Crystals that contain strontium: calculated formation energy and effective electron mass

Calculations with PBE, run in VASP, gave the formation energy and effective electron mass of 13 crystals that contain strontium, which are listed in the table. The column for mean atomic mass was filled in from the formulas, not from the calculations.

| crystal | mean atomic mass (u) | formation energy (eV/atom) | electron mass (mₑ) |
|---|---|---|---|
| SrZrAg2Se4 (Cmm2) | 88.81 | −1.01 | 0.350 |
| K5Sr2Sb3 (I4/mmm) | 73.60 | −0.61 | 0.151 |
| BaSrBi4O12 (P2/m) | 69.60 | −1.38 | 0.411 |
| Sr2NbBiO6 (I4/m) | 57.31 | −2.47 | 0.579 |
| BaSrZr2O6 (Pmm2) | 50.34 | −3.29 | 0.600 |
| BaSrF4 (Fd-3m) | 50.16 | −3.89 | 0.499 |
| Sr2ZrSnO6 (Fm-3m) | 48.12 | −2.77 | 0.373 |
| SrCaSn2O6 (I-42m) | 46.11 | −2.20 | 0.290 |
| Sr3HfTi2O9 (P4/mmm) | 45.41 | −3.22 | 0.654 |
| SrLiLaTi3O9 (P3m1) | 34.74 | −3.08 | 0.977 |
| SrCaTi2O6 (Cmmm) | 31.94 | −3.14 | 0.589 |
| SrCaTi2O6 (Fm-3m) | 31.94 | −3.13 | 0.565 |
| BaNa2Sr3Li2H12 (P-4m2) | 23.61 | −0.39 | 0.405 |

Crystals with a larger effective electron mass mostly had a lower formation energy. The tendency did not hold for SrLiLaTi3O9 and BaSrF4. Although the effective electron mass of SrLiLaTi3O9 was larger (0.977 mₑ, compared with 0.499 mₑ), its formation energy came out higher (−3.08 eV/atom, compared with −3.89 eV/atom). The tendency was also broken by BaNa2Sr3Li2H12 and SrCaSn2O6. At 0.405 mₑ, the effective electron mass of BaNa2Sr3Li2H12 was larger than the 0.290 mₑ of SrCaSn2O6, but the formation energy of BaNa2Sr3Li2H12, at −0.39 eV/atom, was higher than the −2.20 eV/atom found for SrCaSn2O6. The highest formation energy in the table was found for BaNa2Sr3Li2H12 (−0.39 eV/atom), the lowest formation energy for BaSrF4 (−3.89 eV/atom).